We calculated the band gaps of 14 crystals that contain oxygen. The calculations used LDA and were run in CP2K 2026.2. These calculations start from structures relaxed with a different method, PBEsol. The mean atomic mass is not a result of the calculations. It follows from the formula.

| crystal | structure | mean atomic mass (u) | band gap (eV) |
|---|---|---|---|
| YScO3 | R32 | 36.37 | 4.29 |
| PbZrO3 | Amm2 | 69.28 | 2.49 |
| ZrTiPb2O6 | Pmm2 | 64.95 | 2.24 |
| MgZnO2 | C2/m | 30.42 | 2.06 |
| TiO2 | P4_2/mnm | 26.62 | 1.74 |
| ScIn2Cu3O6 | C2/m | 46.77 | 1.03 |
| BiFeO3 | R3c | 62.56 | 0.95 |
| CoAgO2 | R-3m | 49.70 | 0.19 |
| ZnCoO3 | R-3 | 34.46 | 0.00 |
| LaCuO3 | R-3c | 50.09 | 0.00 |
| V2SeO2 | I4_1md | 42.57 | 0.00 |
| La3Al2FeO9 | P4/mmm | 44.70 | 0.00 |
| TiFe2BiO6 | R3 | 46.45 | 0.00 |
| Cr2FeO4 | Imma | 31.98 | 0.00 |

Of the crystals in the table, 4 contain iron. They average 0.24 eV in band gap. The remaining crystals average 1.40 eV. The data give no clear trend between the band gap and the mean atomic mass.